Comparing change in volume per atom, density of states near the Fermi level and substitution energy across point defects in crystals that contain arsenic

Below are 8 point defects in crystals that contain arsenic. Their change in volume per atom, density of states near the Fermi level and substitution energy come from calculations with PBE in the unnamed plane-wave code.

| crystal | crystal structure | defect | change in volume (%) | DOS within 0.4 eV of the Fermi level (states/eV per atom) | substitution energy (eV) |
|---|---|---|---|---|---|
| BaSrPd4As4 | C2/m | Sb-doped, cell of 30 atoms | 1.578 | 0.45 | 0.03 |
| BaPd2As2 | I4/mmm | K-doped, cell of 25 atoms | -0.170 | 0.53 | 1.69 |
| ZnSiAs2 | R3m | Ga-doped, cell of 28 atoms | 0.566 | 0.18 | -0.13 |
| KMn2As2 | I4/mmm | Co-doped, cell of 25 atoms | -0.377 | 0.56 | 0.11 |
| SrCu4As2 | R-3m | Se-doped, cell of 28 atoms | 0.376 | 0.22 | -0.04 |
| BaZnCuAs2 | I-4m2 | Cs-doped, cell of 25 atoms | 2.094 | 0.45 | 2.07 |
| GaB2Sb2As | P3m1 | Si-doped, cell of 24 atoms | 4.427 | 0.19 | -0.42 |
| GaInBAs3 | P3m1 | Sn-doped, cell of 24 atoms | 1.005 | 0.12 | 0.00 |

The highest substitution energy belongs to Cs-doped BaZnCuAs2, with 2.07 eV. The lowest substitution energy belongs to Si-doped GaB2Sb2As, with -0.42 eV. In most cases, a higher substitution energy goes with a higher density of states near the Fermi level. There may be exceptions. Cs-doped BaZnCuAs2 and Co-doped KMn2As2 go against this trend. The substitution energy of Cs-doped BaZnCuAs2 is higher (2.07 eV against 0.11 eV). But its density of states near the Fermi level is lower (0.45 states/eV per atom against 0.56 states/eV per atom). Of the crystals in the table, 3 contain barium. On average, their substitution energy is 1.26 eV. For the remaining ones it is -0.10 eV. All defects here are neutral. The energies assume that atoms are exchanged with the pure elements.